### Results for crystals that contain gallium: effective hole mass and minimum direct gap

The following 6 crystals that contain gallium were calculated with vdW-DF2 in SIESTA. The table gives their effective hole mass and minimum direct gap. All structures had previously been relaxed with PBEsol.

| crystal | structure | hole mass (mₑ) | minimum direct gap (eV) |
|---|---|---|---|
| GaP | zinc blende | 0.21 | 1.8 |
| GaAlN2 | P3m1 | 0.67 | 3.0 |
| Al2Ga2InP5 | R3m | 0.32 | 1.2 |
| Al2Ga2SnO8 | C2/m | 3.06 | 2.8 |
| AlGaO3 | C2/m | 4.18 | 3.7 |
| ScGaN2 | P3m1 | 0.67 | 1.6 |

Of the crystals in the table, AlGaO3 has the largest effective hole mass, at 4.18 mₑ, and GaP has the smallest effective hole mass, at 0.21 mₑ. Ranked by minimum direct gap, the crystals largely follow the same ranking in effective hole mass, but the match is not exact. The tendency does not hold for GaP and Al2Ga2InP5. Although GaP has a larger minimum direct gap (1.8 eV against 1.2 eV), its effective hole mass is smaller (0.21 mₑ against 0.32 mₑ).